The table lists the longitudinal speed of sound and shear modulus of 12 crystals of four elements, as calculated with PBEsol in VASP.

| crystal | longitudinal speed of sound (km/s) | shear modulus (GPa) |
|---|---|---|
| MgCd2SeS2 (P3m1) | 4.266 | 16.6 |
| HfPt2TeSe5 (Cm) | 2.564 | 18.7 |
| NaScCdHg (P4mm) | 3.018 | 19.2 |
| GaAuAsP (Pmm2) | 3.934 | 21.9 |
| ScAg2AsS4 (P2/m) | 4.744 | 23.5 |
| Al4SbAs2P (I-42m) | 5.782 | 37.6 |
| Rb2KNb3O9 (P3m1) | 5.590 | 38.5 |
| NaCo2AgO4 (C2/m) | 5.740 | 44.2 |
| ZnWPb2O6 (Fm-3m) | 4.735 | 50.1 |
| CuBSeS (I2_12_12_1) | 6.094 | 57.2 |
| Sc3Al2InN6 (Cm) | 8.894 | 141.1 |
| YSc2AlN4 (P4/mmm) | 9.035 | 144.3 |

When the crystals are compared by shear modulus, those with the higher values are mostly found to have a higher longitudinal speed of sound too. An exception is found for ZnWPb2O6 and Al4SbAs2P: the shear modulus of ZnWPb2O6 is higher (50.1 GPa against 37.6 GPa), yet its longitudinal speed of sound is lower (4.735 km/s against 5.782 km/s).